This entry holds the bulk modulus, shear modulus and volume per atom of 14 crystals that contain silicon, as calculated with PET-OMAD-S in UPET.

| crystal | structure | bulk modulus (GPa) | shear modulus (GPa) | volume per atom (Å³) |
|---|---|---|---|---|
| ZnSiBiAs | R3m | 49 | 22.9 | 25.59 |
| LaMg3Si2 | P6/mmm | 55 | 25.0 | 21.47 |
| MgAlSi | P4/nmm | 60 | 19.3 | 17.77 |
| Si9C | I-4m2 | 101 | 57.8 | 17.77 |
| La2Al2Au6SiSn | C2/m | 103 | 33.8 | 19.93 |
| Zr2Si4Ge3C3 | P3m1 | 106 | 27.4 | 17.41 |
| Hf2TiSi6 | C222 | 135 | 84.0 | 15.19 |
| HfTi3Si2Ge2 | Pm | 137 | 81.7 | 15.64 |
| Nb2WMoSi8 | Cmm2 | 182 | 132.7 | 13.86 |
| Ru2SiGe | P2_1 | 185 | 84.6 | 13.46 |
| Ta3SiB2 | P-3m1 | 191 | 63.3 | 13.52 |
| NbNiRuSi2 | I-4m2 | 204 | 70.5 | 13.65 |
| Pt4SiGe | Cmmm | 204 | 51.0 | 15.82 |
| Al3Ru4Si | Im-3m | 219 | 111.0 | 12.84 |

- Crystals with a larger volume per atom tend to have a lower bulk modulus, though not in every case.
- Compare Pt4SiGe and Nb2WMoSi8: volume per atom 15.82 Å³ and 13.86 Å³, bulk modulus 204 GPa and 182 GPa. Here the crystal with the larger volume per atom has the higher bulk modulus, against the trend.
- A further exception is NbNiRuSi2 compared with Ru2SiGe. Although NbNiRuSi2 has a larger volume per atom (13.65 Å³ versus 13.46 Å³), its bulk modulus of 204 GPa is higher than the 185 GPa found for Ru2SiGe.
- Of all entries, ZnSiBiAs shows the largest volume per atom (25.59 Å³) and Al3Ru4Si the smallest (12.84 Å³).